Calculated surface energy and mean nearest-neighbour distance of films with (10-10) faces that contain phosphorus

This table holds calculated surface energy and mean nearest-neighbour distance for 12 films with (10-10) faces that contain phosphorus. The method is MACE-MPA-0, the program MACE 0.3.16.

```
crystal         crystal structure    film  surface energy (J/m²)  mean nearest-neighbour distance (Å)
BP(10-10)                wurtzite   8.3 Å                  1.453                                 1.90
BaP2C(10-10)                 R-3m   6.0 Å                  0.057                                 1.95
Al2PN(10-10)                 R-3m   4.5 Å                  0.822                                 2.04
In6PN5(10-10)                P31m  16.4 Å                  1.107                                 2.18
Mo3P2C(10-10)                 R32   9.4 Å                  2.065                                 2.24
Ni6Ge2P(10-10)              P-62m  10.6 Å                  1.584                                 2.29
AlP(10-10)               wurtzite  13.4 Å                  0.781                                 2.34
WP(10-10)                wurtzite   7.8 Å                  0.171                                 2.37
NbMnP2(10-10)               P-3m1   5.7 Å                  1.372                                 2.38
MoP(10-10)              NiAs type  11.1 Å                  1.638                                 2.40
ZrRuP(10-10)                P-62m  22.2 Å                  1.988                                 2.54
BaNaP(10-10)                P-62m  13.6 Å                  0.565                                 3.04
```

Mo3P2C(10-10) has the highest surface energy, 2.065 J/m², and BaP2C(10-10) the lowest, 0.057 J/m². Here the mean nearest-neighbour distance says little about the surface energy. Similar mean nearest-neighbour distance does not mean similar surface energy: WP(10-10) and NbMnP2(10-10) have 2.37 Å and 2.38 Å, but 0.171 J/m² and 1.372 J/m².